What this table holds is the density of states near the Fermi level, band gap, estimated Vickers hardness and longitudinal speed of sound of 6 crystals of four elements. None of it is measured: every value comes from PBE calculations run in VASP.

```
crystal    structure  DOS within 0.2 eV of the Fermi level (states/eV per atom)  band gap (eV)  estimated Vickers hardness (GPa)  longitudinal speed of sound (km/s)
Al2GaAsN2       Imm2                                                       0.14          0.000                                10                               6.900
AlB3SbP3        Amm2                                                       0.17          0.000                                 9                               6.853
AlGaPN           R3m                                                       0.16          0.000                                 7                               6.617
Ga2InSbP2       P3m1                                                       0.15          0.000                                 5                               4.621
Al2GaAs2N       P3m1                                                       0.08          0.000                                 5                               5.414
GaInSbP         P3m1                                                       0.17          0.000                                 4                               4.096
```

Of all the crystals here, the estimated Vickers hardness is highest for Al2GaAsN2 (10 GPa) and lowest for GaInSbP (4 GPa). The estimated Vickers hardness and the longitudinal speed of sound go the same way on the whole, in that the higher the one, the higher the other, as a rule rather than without fail.